The table below collects the volume per atom and density for 15 crystals that contain tin, computed with PBEsol in Quantum ESPRESSO 7.5. Unlike the other columns, the mean atomic mass follows from the formula alone.

```
crystal               mean atomic mass (u)  volume per atom (Å³)  density (g/cm³)
Cu2HgSnO4 (I-42m)                    63.80                  13.7            7.723
CsLaSn2O6 (I-42m)                    60.52                  13.9            7.238
GeSnTe2 (P4/mmm)                    111.63                  28.4            6.531
Sn3Te2Se (C2/m)                     115.05                  29.4            6.506
Sr2RuSnO6 (P4/mcc)                   49.10                  12.6            6.464
SnPbF4 (C222_1)                      66.98                  17.5            6.340
Na2WSnO6 (R-3)                       44.45                  11.7            6.300
CdSnSb2 (P3m1)                      118.66                  34.2            5.764
MgTiCdSnO6 (R3)                      39.93                  11.6            5.733
MgSnO3 (I4/mcm)                      38.20                  11.9            5.352
ZnCdCu4Sn2S8 (P-42m)                 57.87                  20.1            4.785
Mg3ZnSiSnO8 (R3m)                    29.51                  10.5            4.667
SiSn (I2_12_12_1)                    73.40                  26.6            4.577
Ca3Ti2SnO9 (P4/mmm)                  31.91                  11.9            4.447
CsRbSnCl6 (F-43m)                    61.09                  29.7            3.414
```

On the whole, volume per atom and mean atomic mass go up together, in the sense that crystals whose volume per atom is larger mostly have a higher mean atomic mass. Not every pair fits. With 20.1 Å³, ZnCdCu4Sn2S8 has a larger volume per atom than Cu2HgSnO4 (13.7 Å³), and still its mean atomic mass of 57.87 u is lower than that of Cu2HgSnO4, 63.80 u. Of all the crystals here, CdSnSb2 gives the largest volume per atom, 34.2 Å³, and Mg3ZnSiSnO8 the smallest volume per atom, 10.5 Å³. Similar volume per atom doesn't mean similar mean atomic mass, as Sn3Te2Se (29.4 Å³) and CsRbSnCl6 (29.7 Å³) show with a mean atomic mass of 115.05 u and 61.09 u respectively.